Calculations with PET-MAD-S 1.6 in UPET 0.3.1 were carried out for 8 crystals of space group R3, and the resulting elastic constant C33 and bulk modulus are collected in the table.

| crystal | C33 (GPa) | bulk modulus (GPa) |
|---|---|---|
| W2MoN3 | 558.04 | 251 |
| Si3Ge3N8 | 503.49 | 244 |
| Ru4SiSn3 | 262.75 | 147 |
| Al3Pd4Pb | 191.96 | 127 |
| Li2ZrWO6 | 238.04 | 118 |
| Pt4Bi7Sb | 137.82 | 92 |
| Cu3AuPd2Sn6 | 150.81 | 88 |
| Ga7As6P | 135.24 | 65 |

Elastic constant C33 and bulk modulus follow each other loosely: the crystals with a higher elastic constant C33 are mostly those with a higher bulk modulus. Exceptions exist, such as Li2ZrWO6 compared with Al3Pd4Pb. The elastic constant C33 of Li2ZrWO6 (238.04 GPa) is higher than that of Al3Pd4Pb (191.96 GPa), but its bulk modulus (118 GPa) is lower than 127 GPa. The highest bulk modulus in the table is found for W2MoN3 (251 GPa), and the lowest bulk modulus for Ga7As6P (65 GPa).